## Crystals of two elements and their Debye temperature, density, elastic constant C12 and longitudinal speed of sound

Each of the 9 crystals of two elements below appears with its Debye temperature, density, elastic constant C12 and longitudinal speed of sound, computed with PBE in VASP.

```
crystal             elastic Debye temperature (K)  density (g/cm³)  C12 (GPa)  longitudinal speed of sound (km/s)
Si7Sn (P-4m2)                               501.3            2.962      26.52                                7.15
Si9C (I-4)                                  688.1            2.457      54.05                                9.06
ZnAg3 (Cu3Au type)                          220.9            9.456      80.82                                3.66
BiSb7 (R3m)                                 179.5            6.735      23.52                                3.00
Si5Pb (P3m1)                                350.0            4.121      43.44                                5.31
MgB2 (P6/mmm)                              1040.2            2.649      53.91                               10.81
ZnBe5 (P6/mmm)                              841.1            3.261      71.14                                8.50
TaCd3 (Cu3Au type)                          256.4           10.829      79.40                                3.89
HfBe5 (P6/mmm)                              661.4            6.090      87.17                                6.87
```

Crystals with a higher longitudinal speed of sound mostly have a lower density. This does not hold for TaCd3 and BiSb7. The longitudinal speed of sound of TaCd3 is higher (3.89 km/s against 3.00 km/s), while its density is higher (10.829 g/cm³ against 6.735 g/cm³). The 3 crystals that contain silicon have a mean density of 3.180 g/cm³, while the others average 6.503 g/cm³.